This table covers 7 crystals of the WC type. It shows elastic constant C13, transverse speed of sound and lattice parameter c. Each value is an r2SCAN result from VASP.

| crystal | C13 (GPa) | transverse speed of sound (km/s) | c (Å) |
|---|---|---|---|
| NbN | 138.63 | 5.269 | 2.8981 |
| MoC | 163.18 | 5.407 | 2.8211 |
| TiSe | 79.30 | 3.756 | 3.3845 |
| CdPd | 106.19 | 1.752 | 4.4240 |
| MoN | 238.06 | 4.476 | 2.8439 |
| ZrSe | 91.06 | 3.340 | 3.6271 |
| HfSe | 102.92 | 2.753 | 3.6011 |

Crystals with a higher transverse speed of sound mostly have a smaller lattice parameter c. The trend is not strict. One exception is NbN compared with MoN. The transverse speed of sound of NbN is higher (5.269 km/s against 4.476 km/s). Its lattice parameter c, 2.8981 Å, is still larger than the 2.8439 Å of MoN. Replace one element by the next one down its group: TiSe 3.756 km/s, ZrSe 3.340 km/s, HfSe 2.753 km/s. Each step lowers the transverse speed of sound. Transverse speed of sound spans from 1.752 km/s for CdPd to 5.407 km/s for MoC. So MoC has the highest transverse speed of sound and CdPd the lowest transverse speed of sound.